Listed here are density, volume per atom and formation energy for 12 crystals of space group P3m1. They were obtained from calculations with SIESTA at the WC level. Mean atomic masses follow from the formula of each crystal and are not results of the calculations.

```
crystal,density (g/cm³),mean atomic mass (u),volume per atom (Å³),formation energy (eV/atom)
ZrTiMo4N6,8.24,50.58,10.19,-1.129
LaScAl2O6,4.94,33.38,11.21,-3.021
Ba2SrHfTi2O9,6.69,52.03,12.91,-3.530
MgNiCu,6.27,48.85,12.94,0.155
LaYO3,6.21,55.16,14.74,-3.710
Al2GaP2N,3.22,33.27,17.14,-0.523
CsRbHfF6,5.34,56.76,17.64,-3.708
AlGa2As2N,4.88,55.05,18.74,-0.317
Al2GaSb2N,4.66,63.54,22.63,-0.003
Ga2InAs2P,4.99,72.51,24.11,-0.286
GaIn2SbP2,4.97,80.51,26.89,-0.092
In3Sb2P,5.36,103.16,31.97,-0.072
```

Of the crystals listed, In3Sb2P has the largest volume per atom, at 31.97 Å³, and ZrTiMo4N6 the smallest, at 10.19 Å³. The volume per atom and the mean atomic mass broadly rise together: a larger volume per atom usually comes with a higher mean atomic mass. The tendency does not hold for Al2GaP2N compared with ZrTiMo4N6. With a larger volume per atom (17.14 Å³, against 10.19 Å³ for ZrTiMo4N6), Al2GaP2N has a lower mean atomic mass, 33.27 u against 50.58 u. Splitting the table by whether the crystals contain indium gives mean volumes per atom of 27.66 Å³ for those 3 crystals and 15.35 Å³ for the others. It is not shown here that all of these crystals are obtainable. Several may exist only on paper.